Volume per atom, formation energy and band gap of crystals that contain hydrogen

Here are 11 crystals that contain hydrogen. Their volume per atom, formation energy and band gap were calculated with r2SCAN+D4 in the unnamed code.

| crystal | volume per atom (Å³) | formation energy (eV/atom) | band gap (eV) |
|---|---|---|---|
| NaH3SO5 (Cc) | 10.45 | -1.483 | 6.317 |
| Na2H6SeSO10 (P1) | 10.88 | -1.311 | 4.844 |
| Na3LiH4 (Pm-3m) | 12.43 | -0.316 | 4.127 |
| NaLi3H4 (Pm-3m) | 9.63 | -0.394 | 4.098 |
| LiH3CS3 (Pna2_1) | 18.43 | -0.296 | 2.748 |
| H8C13O (P2/c) | 9.40 | -0.088 | 2.734 |
| H3C4S (P2_1/c) | 11.55 | 0.010 | 2.728 |
| H8C13S (P2/c) | 10.29 | -0.021 | 2.614 |
| TeH8C13 (P2/c) | 11.50 | 0.041 | 2.284 |
| TeH3C4 (P2_1/c) | 13.56 | 0.178 | 2.137 |
| Te2H3C4NO (P-1) | 14.68 | 0.001 | 0.000 |

NaH3SO5 has the largest band gap (6.317 eV), Te2H3C4NO the smallest (0.000 eV). A higher formation energy usually goes with a smaller band gap. One exception is TeH8C13. Its formation energy is higher than that of Te2H3C4NO (0.041 eV/atom vs 0.001 eV/atom), but its band gap is larger (2.284 eV vs 0.000 eV).